## Calculated density of states near the Fermi level, defect formation energy, outward shift of the neighbours and maximum shift of a host atom of point defects in crystals that contain mercury

For 9 point defects in crystals that contain mercury, the density of states near the Fermi level, defect formation energy, outward shift of the neighbours and maximum shift of a host atom were calculated with PBEsol, using the unnamed code, and are listed below.

| crystal | crystal structure | defect | DOS within 0.4 eV of the Fermi level (states/eV per atom) | defect formation energy (eV) | mean outward shift of neighbours (Å) | max. shift of a host atom (Å) |
|---|---|---|---|---|---|---|
| Y3Hf3CoHg2 | Amm2 | Y-on-Hf antisite (next to 2 Co), cell of 27 atoms | 1.12 | 0.009 | 0.118 | 0.158 |
| Cs2HgGeCl6 | Amm2 | Cs vacancy, cell of 29 atoms | 0.11 | 4.062 | 0.076 | 0.121 |
| Ti4HgPbC2 | P-6m2 | C vacancy, cell of 31 atoms | 0.56 | 3.187 | 0.073 | 0.091 |
| CaHg | Cmmm | Ca vacancy, +1% biaxial strain in the (110) plane, cell of 31 atoms | 0.64 | 0.962 | 0.036 | 0.084 |
| KHg2 | Imma | Hg vacancy, cell of 23 atoms | 0.45 | 0.117 | 0.017 | 0.116 |
| Li4MgHg2Ge | R3m | Li-on-Hg antisite (14-fold site), cell of 32 atoms | 0.26 | 0.392 | 0.004 | 0.104 |
| ScZrHg6 | P-6m2 | Zr-on-Hg antisite (site 1 of 2), cell of 24 atoms | 0.63 | 0.288 | −0.017 | 0.159 |
| LiHg3 | P6_3/mmc | Li vacancy, +1.2% biaxial strain in the (0001) plane, cell of 23 atoms | 0.30 | 0.135 | −0.032 | 0.054 |
| ZnFe2HgSb4 | P-3m1 | Zn-on-Sb antisite (site 3 of 4), cell of 48 atoms | 0.81 | 0.677 | −0.079 | 0.178 |

The outward shift of the neighbours ranges from −0.079 Å for the Zn-on-Sb antisite in ZnFe2HgSb4 to 0.118 Å for the Y-on-Hf antisite in Y3Hf3CoHg2. The table shows no clear relation between the defect formation energy and the outward shift of the neighbours.